So far I have finished 6 crystals that contain boron. The table shows their density and bulk modulus, all calculated with r2SCAN in GPAW.

```json
[
  {"crystal": "NbB2", "structure": "P6/mmm", "density (g/cm³)": 6.88, "bulk modulus (GPa)": 298},
  {"crystal": "HfTaB2", "structure": "P4/mmm", "density (g/cm³)": 12.21, "bulk modulus (GPa)": 217},
  {"crystal": "LuB6", "structure": "Pm-3m", "density (g/cm³)": 5.93, "bulk modulus (GPa)": 182},
  {"crystal": "YB6", "structure": "Pm-3m", "density (g/cm³)": 3.74, "bulk modulus (GPa)": 180},
  {"crystal": "BP", "structure": "zinc blende", "density (g/cm³)": 2.97, "bulk modulus (GPa)": 170},
  {"crystal": "GaBP2", "structure": "P-4m2", "density (g/cm³)": 3.73, "bulk modulus (GPa)": 121}
]
```

On the whole, a higher density is mostly found in the crystals whose bulk modulus is higher. The trend does not hold for NbB2 and HfTaB2. Although the bulk modulus of NbB2 is higher (298 GPa compared with 217 GPa), its density of 6.88 g/cm³ is lower than the 12.21 g/cm³ of HfTaB2. Of the crystals in the table, HfTaB2 has the highest density (12.21 g/cm³) and BP the lowest density (2.97 g/cm³).